# Calculated lattice parameter a and lattice parameter b for crystals of space group P2/m that contain nitrogen

For 8 crystals of space group P2/m that contain nitrogen I calculated the lattice parameter a and lattice parameter b with PBE, using VASP 6.6.1. The results are in the table.

\begin{tabular}{lrr}
\hline
crystal & a (Å) & b (Å) \\
\hline
MnMo3N4 & 4.8927 & 2.84 \\
TiMo3N4 & 4.9456 & 2.86 \\
HfMo3N4 & 5.0020 & 2.93 \\
ZrMo3N4 & 5.0240 & 2.93 \\
YAl5N6 & 5.2073 & 3.00 \\
Hf2TiWN4 & 5.3435 & 3.14 \\
Zr2TiN3 & 5.5124 & 3.18 \\
ScAlIn2N4 & 5.5280 & 3.20 \\
\hline
\end{tabular}

- There was a general tendency for a larger lattice parameter b to go with a larger lattice parameter a.
- The lattice parameter b ranged from 2.84 Å for MnMo3N4 up to 3.20 Å for ScAlIn2N4.
- The 4 crystals that contain molybdenum had a mean lattice parameter b of 2.89 Å, against 3.13 Å for the rest.